This entry collects the density of states near the Fermi level and work function of 19 films that contain palladium. All values come from r2SCAN calculations run in the unnamed code. The crystal structures used here had been relaxed beforehand with PBEsol.

| crystal | crystal structure | film | DOS within 0.2 eV of the Fermi level (states/eV per atom) | work function (eV) |
|---|---|---|---|---|
| Rb2AgPdF6(100) | I4/mmm | 6.1 Å | 0.39 | 5.46 |
| NiPd2IrGe2(100) | P4/nmm | 3.7 Å | 0.67 | 4.94 |
| NiPdSi(010) | Amm2 | 11.2 Å | 0.33 | 4.93 |
| PdTe2(11-20) | CdI2 type | 6.1 Å | 0.38 | 4.91 |
| Ni3Pd(110) | – | 8 Å, Pd at the surface | 1.09 | 4.85 |
| Ni4Pd2Pt3(001) | – | 12 Å, Pd at the surface | 1.09 | 4.83 |
| PdSe(11-20) | NiAs type | 3.8 Å | 0.90 | 4.81 |
| CoNiPd2(110) | – | 8 Å, Co at the surface | 1.13 | 4.76 |
| Pd2Si(10-10) | P-62m | 11.2 Å | 0.24 | 4.76 |
| PdPtGe2(010) | Pmn2_1 | 11.4 Å | 0.30 | 4.74 |
| Pd2Ge(10-10) | P-62m | 17.4 Å | 0.25 | 4.71 |
| Pd4S(001) | P-42_1c | 8.3 Å | 0.56 | 4.70 |
| NiPd2RuGe2(001) | P-4m2 | 12.8 Å | 0.82 | 4.69 |
| NiPd(001) | C2/m | 17.3 Å | 0.97 | 4.68 |
| NiPdSiGe(010) | P2_1/m | 6.9 Å | 0.45 | 4.67 |
| NiPdGe2(010) | Pmc2_1 | 18.0 Å | 0.40 | 4.29 |
| Ni5Pd(100) | C2/m | 7.5 Å | 1.02 | 4.25 |
| ThPd2Si2(100) | – | 10 Å, Pd at the surface | 0.62 | 4.13 |
| Th5Mn4Pd6Si10(100) | – | 10 Å, Mn at the surface | 0.54 | 4.05 |

- At 1.13 states/eV per atom, the density of states near the Fermi level of CoNiPd2(110) is the highest listed, whereas that of Pd2Si(10-10), at 0.24 states/eV per atom, is the lowest.
- No consistent pattern links the density of states near the Fermi level to the work function among these crystals.
- A near match in work function (4.69 eV for NiPd2RuGe2(001), 4.67 eV for NiPdSiGe(010)) does not carry over to the density of states near the Fermi level, which is 0.82 states/eV per atom for NiPd2RuGe2(001) and 0.45 states/eV per atom for NiPdSiGe(010).
- A mean density of states near the Fermi level of 0.80 states/eV per atom is found for the 10 crystals that contain nickel, compared with 0.46 states/eV per atom for all other entries.